# Overview of crystals of space group Fmm2 with calculated band gap, formation energy and mean nearest-neighbour distance

We calculate the band gap, formation energy and mean nearest-neighbour distance of 12 crystals of space group Fmm2 with rVV10, using the unnamed plane-wave code, and collect the values in the table below.

| crystal | band gap (eV) | formation energy (eV/atom) | mean nearest-neighbour distance (Å) |
|---|---|---|---|
| BN | 3.435 | -1.32 | 1.45 |
| AlB2N3 | 2.987 | -1.12 | 1.52 |
| GaB2N3 | 2.891 | -0.84 | 1.53 |
| InB2N3 | 2.086 | -0.56 | 1.57 |
| ScB2N3 | 0.991 | -1.11 | 1.56 |
| MnCrAl2Cl4O4 | 0.258 | -2.09 | 2.05 |
| BP | 0.178 | -0.06 | 1.86 |
| InB2As3 | 0.000 | 0.45 | 2.07 |
| Sn4TeS7 | 0.000 | -0.38 | 2.49 |
| Sn2Te3S | 0.000 | -0.14 | 2.68 |
| InB2P3 | 0.000 | 0.17 | 1.97 |
| InB2Sb3 | 0.000 | 0.75 | 2.27 |

The largest mean nearest-neighbour distance belongs to Sn2Te3S (2.68 Å), the smallest to BN (1.45 Å). Crystals with a larger band gap mostly have a smaller mean nearest-neighbour distance. InB2N3 departs from this tendency: its band gap is larger than that of ScB2N3 (2.086 eV against 0.991 eV), yet its mean nearest-neighbour distance is larger (1.57 Å against 1.56 Å). In the series AlB2N3 1.52 Å, GaB2N3 1.53 Å, InB2N3 1.57 Å, one element moves down its group from entry to entry, and the mean nearest-neighbour distance increases every time.